## Crystals of 5 elements: calculated band gaps

Below we give the band gaps for 13 crystals of 5 elements, as calculated with PW91 in SIESTA. The geometries stem from an earlier relaxation at the PBEsol level. The mean atomic mass does not come from the calculations but follows directly from the formula.

| crystal | band gap (eV) | mean atomic mass (u) |
|---|---|---|
| BaSrScTaO6 (P4/nmm) | 3.120 | 54.69 |
| Al4GaInSb2As4 (Cm) | 0.848 | 69.64 |
| BaSrScTaO6 (F-43m) | 3.124 | 54.69 |
| NaAg3Sb4Se7S (R3m) | 0.000 | 88.66 |
| LaYCo4Au4As4 (Pm) | 0.000 | 110.79 |
| LaSc2Al2Bi3O12 (P-4) | 1.923 | 55.09 |
| Mg2Cd2SiSnO8 (Imm2) | 1.355 | 39.16 |
| Mg3CdSiSnO8 (R3m) | 1.943 | 32.87 |
| Sn2Pb2TeSe2S (P4/mmm) | 0.000 | 121.18 |
| Cs6YSc2As3Se3 (P-62m) | 0.000 | 95.86 |
| SrHfNbPbO6 (F-43m) | 0.000 | 66.22 |
| La3Sc2Al2BiO12 (P-4) | 2.984 | 48.08 |
| Pd3PtTe2Se2S4 (P1) | 0.771 | 87.98 |

The mean atomic mass and the band gap run in opposite directions: where the mean atomic mass is higher, the band gap is usually smaller. BaSrScTaO6 (F-43m) and Mg3CdSiSnO8 illustrate a departure: the mean atomic mass is 54.69 u for BaSrScTaO6 (F-43m) and 32.87 u for Mg3CdSiSnO8, but the band gap of BaSrScTaO6 (F-43m) (3.124 eV) is larger than that of Mg3CdSiSnO8 (1.943 eV). We find a further counterexample in BaSrScTaO6 (P4/nmm) and Mg2Cd2SiSnO8. With 54.69 u, BaSrScTaO6 (P4/nmm) has the higher mean atomic mass, while Mg2Cd2SiSnO8 reaches 39.16 u. The band gap of BaSrScTaO6 (P4/nmm), however, is larger, at 3.120 eV compared with 1.355 eV for Mg2Cd2SiSnO8. For the 7 entries that contain oxygen, the average band gap comes to 2.064 eV, while the remaining entries average 0.270 eV. The band gaps here follow PW91, which usually gives smaller values than measurement. These calculations do not show whether all of these crystals can be made, and some of them exist only on paper.